The table lists minimum direct gap and electron affinity for 9 sheets that contain tin, calculated with HSE06@PBE in GPAW. Structures used in these calculations had been relaxed with PBE+D3(BJ).

\begin{tabular}{lrrr}
\hline
crystal & form & minimum direct gap (eV) & electron affinity (eV) \\
\hline
GeSn2Se6 & 3 layers & 1.074 & 5.319 \\
ZrSn3S8 & single layer & 2.258 & 5.452 \\
SnPbI4 & 3 layers & 2.647 & 3.602 \\
HfSnSe4 & 2 layers & 1.707 & 4.963 \\
HfSn2Se6 & 2 layers & 1.496 & 5.360 \\
SnO2 & single layer & 4.701 & 5.527 \\
SiSn3S8 & 2 layers & 2.004 & 5.125 \\
SnP2S6 & single layer & 2.262 & 4.613 \\
SnO & 3 layers & 2.870 & 3.123 \\
\hline
\end{tabular}

Minimum direct gap ranges from 1.074 eV for GeSn2Se6 to 4.701 eV for SnO2. The values of electron affinity and minimum direct gap in the table are not related in a clear way. The electron affinity is almost equal for ZrSn3S8 (5.452 eV) and SnO2 (5.527 eV). The minimum direct gap, however, differs clearly: 2.258 eV against 4.701 eV. For the subset of 3 crystals that contain selenium, the average minimum direct gap is 1.426 eV. The complementary subset averages 2.790 eV.